Substitution energy and maximum atomic spin moment of cobalt-doped crystals

Below are the substitution energy and maximum atomic spin moment of 12 cobalt-doped crystals. None of these numbers are measured. They come from PBEsol calculations done in Quantum ESPRESSO.

```
crystal    crystal structure                      defect  substitution energy (eV)  max. spin moment of an atom (μB)
Ni                       fcc  Co-doped, cell of 27 atoms                      −0.1                               1.9
FeAs2                   Pnnm  Co-doped, cell of 24 atoms                       0.0                               0.5
RuSb2                   Pnnm  Co-doped, cell of 24 atoms                       0.4                               0.7
Ru4Si3Ge                  R3  Co-doped, cell of 32 atoms                       0.4                               0.6
TiNbRu2               P4/mmm  Co-doped, cell of 32 atoms                       0.4                               1.4
CuPd               CsCl type  Co-doped, cell of 32 atoms                       0.5                               2.3
Cu2O                   Pn-3m  Co-doped, cell of 24 atoms                       1.0                               1.7
HfZnCu2S4                I-4  Co-doped, cell of 32 atoms                       1.1                               1.6
LiMnPO4                  I-4  Co-doped, cell of 35 atoms                       1.7                               3.9
ZnO              zinc blende  Co-doped, cell of 32 atoms                       1.9                               2.3
LiMnO2                  Pmmn  Co-doped, cell of 32 atoms                       2.0                               2.9
LiNbO3                   R3c  Co-doped, cell of 40 atoms                       3.8                               2.0
```

In most cases, a crystal whose maximum atomic spin moment is larger also has a substitution energy that is higher. Co-doped Ni goes against this. Its maximum atomic spin moment is larger than that of Co-doped RuSb2 (1.9 μB against 0.7 μB), yet its substitution energy is lower (−0.1 eV against 0.4 eV). Co-doped LiMnPO4 and Co-doped LiNbO3 are another exception: Co-doped LiMnPO4 has the larger maximum atomic spin moment of the two (3.9 μB against 2.0 μB), yet its substitution energy is lower, at 1.7 eV compared with 3.8 eV for Co-doped LiNbO3. At the top end of the substitution energy column sits Co-doped LiNbO3 with 3.8 eV. At the bottom end sits Co-doped Ni with −0.1 eV. Among the crystals, 3 contain lithium. Their average substitution energy is 2.5 eV, against 0.6 eV for the rest of the table.

Atoms are exchanged with the pure elements in these defect energies, and all defects are neutral.